### Table of formation energy, maximum atomic spin moment and density of states near the Fermi level for crystals that contain sulfur

Calculated values, PBE+D3(BJ) in VASP: formation energy, maximum atomic spin moment and density of states near the Fermi level for 9 crystals that contain sulfur, one row per crystal. Unlike the other columns, the mean atomic mass is not computed but read off the formula.

```
crystal   structure  mean atomic mass (u)  formation energy (eV/atom)  max. spin moment of an atom (μB)  DOS within 0.2 eV of the Fermi level (states/eV per atom)
Fe4Te3S        I4mm                 79.78                       -0.15                              1.84                                                        0.7
FeSbS4         P3m1                 50.97                       -0.25                              1.68                                                        0.9
VGaSe2S2      P-4m2                 57.12                       -0.47                              1.08                                                        0.5
VSnSe3S        P3m1                 73.10                       -0.49                              1.24                                                        0.3
VFeSe2S2      P-6m2                 54.81                       -0.53                              1.39                                                        0.5
VWTe2S2       P-6m2                 92.35                       -0.54                              0.67                                                        0.4
VMnSe2S2      P-6m2                 54.66                       -0.62                              1.32                                                        0.6
VTeS          P-3m1                 70.20                       -0.63                              0.56                                                        0.6
VWS4            R3m                 60.50                       -0.97                              0.64                                                        0.3
```

As a rough rule, a higher formation energy comes with a larger maximum atomic spin moment in these crystals. I note VGaSe2S2 as an exception. Against VFeSe2S2, it has the higher formation energy (-0.47 eV/atom against -0.53 eV/atom), while its maximum atomic spin moment is smaller (1.08 μB against 1.39 μB). I split the table: the 3 crystals that contain iron average 1.64 μB in maximum atomic spin moment, the remaining ones 0.92 μB. The maximum atomic spin moment of Fe4Te3S, 1.84 μB, is the largest maximum atomic spin moment here, while that of VTeS, 0.56 μB, is the smallest maximum atomic spin moment. Similar formation energy, different maximum atomic spin moment: VFeSe2S2 has -0.53 eV/atom and 1.39 μB, VWTe2S2 has -0.54 eV/atom and 0.67 μB.